## Lattice parameter a, minimum optical phonon frequency and formation energy of crystals of space group Cmmm that contain carbon

This memo covers 8 crystals of space group Cmmm that contain carbon. For each one the table gives the lattice parameter a, minimum optical phonon frequency and formation energy, calculated with PBEsol in the unnamed code.

| crystal | a (Å) | min. optical phonon at Γ (cm⁻¹) | formation energy (eV/atom) |
|---|---|---|---|
| MgBeC4 | 4.7370 | -373 | 0.6793 |
| SrMgC4 | 5.5653 | -168 | 0.3436 |
| CaMgC4 | 5.5185 | -140 | 0.2996 |
| TiSiC | 6.4898 | -216 | -0.1093 |
| TiWC | 6.9580 | -72 | -0.4323 |
| Ta3VC4 | 6.1735 | 67 | -0.6190 |
| HfTiC | 7.0032 | 69 | -0.6829 |
| Zr3VC4 | 6.4267 | 120 | -0.7295 |

The formation energy ranges from -0.7295 eV/atom for Zr3VC4 to 0.6793 eV/atom for MgBeC4. Sorting the table by minimum optical phonon frequency puts most crystals in roughly the reverse order by formation energy, so a higher minimum optical phonon frequency usually means a lower formation energy. Not every crystal fits. Compared with TiSiC, SrMgC4 has a higher minimum optical phonon frequency (-168 cm⁻¹ versus -216 cm⁻¹) but a higher formation energy (0.3436 eV/atom versus -0.1093 eV/atom). I split the table into the 3 crystals that contain magnesium and the remainder. The mean formation energy is 0.4408 eV/atom in the first group and -0.5146 eV/atom in the second.

The phonon table uses negative numbers for imaginary frequencies. If the table contains one, the structure is not stable in the form shown, and I treat it accordingly.